### Elastic constant C44 and formation energy across crystals with the Heusler structure

This memo reports elastic constant C44 and formation energy for 13 crystals with the Heusler structure. All values come from SevenNet-l3i5 calculations in SevenNet.

```
crystal	C44 (GPa)	formation energy (eV/atom)
MgScCu2	34	-0.234
Ni2PdSn	56	-0.230
MnNi2Sn	69	-0.197
LiAg2Bi	4	-0.159
Ni2CuSn	70	-0.156
Cu2PdSn	39	-0.149
Ni2AuSn	38	-0.113
Ni2AgSn	48	-0.064
Cu2AuSn	17	0.004
CdAg2Ge	7	0.091
ZnAg2Ge	1	0.109
Ni2WSn	68	0.123
CoAg2Ru	102	0.740
```

CoAg2Ru has the highest formation energy in the table, at 0.740 eV/atom, and MgScCu2 the lowest, at -0.234 eV/atom. The formation energy gives no useful indication of the elastic constant C44 here. The mean formation energy is 0.143 eV/atom over the 5 crystals that contain silver and -0.119 eV/atom over the others. Replacing one element by the next in its group gives no consistent change in formation energy: Ni2CuSn -0.156 eV/atom, Ni2AgSn -0.064 eV/atom, Ni2AuSn -0.113 eV/atom. With a formation energy of -0.159 eV/atom for LiAg2Bi and -0.156 eV/atom for Ni2CuSn, the two match closely, yet their elastic constants C44 differ clearly: 4 GPa against 70 GPa.